Calculations with r2SCAN+rVV10 in VASP supply the minimum direct gap, electron affinity and ionisation energy of 7 sheets that contain gallium, and these values make up the table below. The crystal structures used here had previously been relaxed with PBE+D3(BJ).

| crystal | form | minimum direct gap (eV) | electron affinity (eV) | ionisation energy (eV) |
|---|---|---|---|---|
| LiGaCl4 | 2 layers | 3.798 | 4.4 | 8.118 |
| Ga2InSe2S | single layer | 2.463 | 3.9 | 6.189 |
| GaSe | 2 layers | 1.953 | 3.8 | 5.735 |
| Ga2SeS | 4 layers | 1.918 | 3.8 | 5.626 |
| GaInTe2 | single layer | 1.847 | 3.9 | 5.654 |
| GaTe | turned 180°, Te over a hollow | 1.591 | 3.9 | 5.030 |
| GaSbTeSe2 | 2 layers | 0.808 | 4.8 | 5.208 |

Among these crystals, LiGaCl4 has the largest minimum direct gap and GaSbTeSe2 the smallest. On the whole, crystals with a larger minimum direct gap also have a higher ionisation energy. Consider, as a counterexample, Ga2SeS and GaInTe2. The minimum direct gap is 1.918 eV for Ga2SeS and 1.847 eV for GaInTe2, whereas the ionisation energy is 5.626 eV and 5.654 eV, so the ionisation energy of Ga2SeS is lower despite its larger minimum direct gap. Grouping the table, we obtain a mean minimum direct gap of 1.415 eV for the 3 crystals that contain tellurium and of 2.533 eV for all others.